This table collects calculated mean nearest-neighbour distances for 6 crystals that contain erbium. The method throughout is MACE-MPA-0, and the program is MACE. The mean atomic mass is given from the formula of each crystal. No calculation of the structure enters it.

| crystal | mean nearest-neighbour distance (Å) | mean atomic mass (u) |
|---|---|---|
| ErNiSb (half-Heusler) | 2.74 | 115.90 |
| ErCuAs2 (P4/nmm) | 2.68 | 95.16 |
| ErGa5Co (P4/mmm) | 2.62 | 82.12 |
| ErSi2 (P6/mmm) | 2.59 | 74.48 |
| ErNi4Au (F-43m) | 2.59 | 99.83 |
| GdErV2O8 (I-4m2) | 1.84 | 46.20 |

Of the crystals listed, ErNiSb has the largest mean nearest-neighbour distance, at 2.74 Å, and GdErV2O8 has the smallest mean nearest-neighbour distance, at 1.84 Å. Broadly, the mean nearest-neighbour distance follows the mean atomic mass: a higher mean atomic mass mostly goes with a larger mean nearest-neighbour distance. One exception is ErNi4Au. Its mean atomic mass is higher than that of ErGa5Co (99.83 u against 82.12 u), yet its mean nearest-neighbour distance is smaller (2.59 Å against 2.62 Å).